For 9 crystals that contain strontium, the table gives the density of states near the Fermi level and degree of spin polarisation near the Fermi level as calculated with AM05 in SIESTA.

```json
[
  {"crystal": "Sr2HfRuO6 (I4/m)", "DOS within 0.2 eV of the Fermi level (states/eV per atom)": 0.288, "degree of spin polarisation (%)": 86.5},
  {"crystal": "SrMnNO2 (P4/mmm)", "DOS within 0.2 eV of the Fermi level (states/eV per atom)": 0.327, "degree of spin polarisation (%)": 39.4},
  {"crystal": "Sr2TaRuO6 (P4/mmm)", "DOS within 0.2 eV of the Fermi level (states/eV per atom)": 0.298, "degree of spin polarisation (%)": 24.6},
  {"crystal": "SrCo2As2 (I4/mmm)", "DOS within 0.2 eV of the Fermi level (states/eV per atom)": 0.739, "degree of spin polarisation (%)": 24.1},
  {"crystal": "Sr2CrFeSe6 (Fm-3m)", "DOS within 0.2 eV of the Fermi level (states/eV per atom)": 0.940, "degree of spin polarisation (%)": 17.1},
  {"crystal": "Sr2FeWSe6 (Fm-3m)", "DOS within 0.2 eV of the Fermi level (states/eV per atom)": 0.781, "degree of spin polarisation (%)": 13.5},
  {"crystal": "SrFeNO2 (P4/mmm)", "DOS within 0.2 eV of the Fermi level (states/eV per atom)": 0.419, "degree of spin polarisation (%)": 12.5},
  {"crystal": "BaSrRu2O6 (Imm2)", "DOS within 0.2 eV of the Fermi level (states/eV per atom)": 0.568, "degree of spin polarisation (%)": 6.1},
  {"crystal": "Sr2FeMoSe6 (Fm-3m)", "DOS within 0.2 eV of the Fermi level (states/eV per atom)": 0.888, "degree of spin polarisation (%)": 3.5}
]
```

With 86.5 %, Sr2HfRuO6 has the highest degree of spin polarisation near the Fermi level of all, while the degree of spin polarisation near the Fermi level of Sr2FeMoSe6, 3.5 %, is the lowest in the table. Crystals with a higher degree of spin polarisation near the Fermi level tend to have a lower density of states near the Fermi level, though not without exception. Sr2CrFeSe6 and BaSrRu2O6 depart from this pattern. The degree of spin polarisation near the Fermi level is higher for Sr2CrFeSe6 (17.1 %) than for BaSrRu2O6 (6.1 %), yet the density of states near the Fermi level of Sr2CrFeSe6, at 0.940 states/eV per atom, is higher than the 0.568 states/eV per atom found for BaSrRu2O6. Among the crystals, 4 contain iron. Their degrees of spin polarisation near the Fermi level average 11.7 %, those of the others 36.1 %.